Ionisation energy, electron affinity and minimum direct gap across sheets that contain selenium

The table lists the ionisation energy, electron affinity and minimum direct gap of 12 sheets that contain selenium, calculated with LAK in VASP. Before these calculations, PBE+D3(BJ) relaxes the crystal structures.

```
crystal,form,ionisation energy (eV),electron affinity (eV),minimum direct gap (eV)
Hf2SnSe3S3,2 layers,6.3,5.39,1.45
GeSn2Se6,2 layers,6.2,5.28,1.07
Bi2TeSe2,"parallel, Se over Se",5.9,4.44,1.55
GaSe,"parallel, Se over Se",5.9,3.44,2.52
WSe2,2 layers,5.1,3.58,1.82
Sb4Se5S,2 layers,5.2,3.95,1.38
HfSe2,2 layers,5.8,4.89,1.94
HfSeS,2 layers,6.1,4.92,2.10
GeSeS,2 layers,6.1,5.79,0.99
SnSe2,3 layers,6.3,5.04,1.51
In2SeS,2 layers,5.9,3.65,2.24
ZrHfSe2S2,2 layers,6.1,5.10,1.05
```

The minimum direct gap ranges from 0.99 eV for GeSeS to 2.52 eV for GaSe. Crystals with a larger minimum direct gap mostly have a smaller electron affinity. HfSeS and Sb4Se5S go against this tendency: HfSeS has the larger minimum direct gap (2.10 eV against 1.38 eV), yet its electron affinity is larger (4.92 eV against 3.95 eV).